Listed below are the minimum direct gaps of 9 crystals of space group R-3m, as calculated using HSE06 and the VASP code. All structures used here were relaxed beforehand with r2SCAN+D3(BJ). The mean atomic mass listed in the table follows from the composition and requires no calculation.

| crystal | mean atomic mass (u) | minimum direct gap (eV) |
|---|---|---|
| MgCl2 | 32 | 7.032 |
| ZrNCl | 47 | 3.207 |
| CdCl2 | 61 | 5.088 |
| In2S3 | 65 | 1.871 |
| Sb2Se3 | 96 | 0.280 |
| Sb2TeSe2 | 106 | 0.687 |
| Sb2Te3 | 125 | 0.346 |
| Bi2Te2S | 141 | 0.725 |
| Bi2Te3 | 160 | 0.785 |

The minimum direct gap is largest for MgCl2 (7.032 eV) and smallest for Sb2Se3 (0.280 eV). In general, a larger minimum direct gap is accompanied by a lower mean atomic mass.

One departure from the trend involves Bi2Te3 and Sb2Se3: Bi2Te3 has the larger minimum direct gap of the two (0.785 eV versus 0.280 eV) but the higher mean atomic mass (160 u versus 96 u). The 3 crystals that contain chlorine have a mean minimum direct gap of 5.109 eV, compared with 0.782 eV for the remainder.